Calculated minimum direct gap and electron affinity of films with (11-20) faces

Using CP2K 2026.2 at the PBEsol level, the minimum direct gap and electron affinity were computed for 10 films with (11-20) faces, and the table below reports them. Structural relaxation was carried out earlier with r2SCAN, and the relaxed structures served as input for these calculations.

| crystal | crystal structure | film | minimum direct gap (eV) | electron affinity (eV) |
|---|---|---|---|---|
| NbSi3C4(11-20) | R3m | 6.3 Å | 0.272 | 4.307 |
| Ga2BSbAs2(11-20) | P3m1 | 9.7 Å | 0.799 | 4.235 |
| KLuS2(11-20) | R-3m | 4.0 Å | 2.882 | 2.410 |
| MgZnTe2(11-20) | P3m1 | 4.4 Å | 2.901 | 2.981 |
| HfSiC2(11-20) | R3m | 6.6 Å | 0.862 | 2.989 |
| RbSrCO3F(11-20) | P-6m2 | 7.9 Å | 3.495 | 1.669 |
| AlGaAsN(11-20) | R3m | 5.4 Å | 0.590 | 4.785 |
| Al2GaAs2P(11-20) | P3m1 | 5.9 Å | 0.441 | 4.933 |
| CaZn2P2(11-20) | P-3m1 | 4.0 Å | 1.701 | 2.976 |
| Si3Sn(11-20) | P3m1 | 6.0 Å, H-capped | 2.469 | 3.000 |

For most pairs of crystals in the table, the one whose electron affinity is larger has the smaller minimum direct gap. The tendency does not hold for MgZnTe2(11-20) and KLuS2(11-20). Here the crystal with the larger electron affinity is MgZnTe2(11-20) (2.981 eV against 2.410 eV), but the minimum direct gap of MgZnTe2(11-20) (2.901 eV) is larger than that of KLuS2(11-20) (2.882 eV). The crystals HfSiC2(11-20) and Si3Sn(11-20) have nearly the same electron affinity (2.989 eV and 3.000 eV) but clearly different values of minimum direct gap, 0.862 eV and 2.469 eV respectively. The largest electron affinity in this set belongs to Al2GaAs2P(11-20) (4.933 eV), and the smallest electron affinity belongs to RbSrCO3F(11-20) (1.669 eV). A mean electron affinity of 4.651 eV is found for the 3 crystals that contain arsenic, and one of 2.905 eV for the remaining crystals.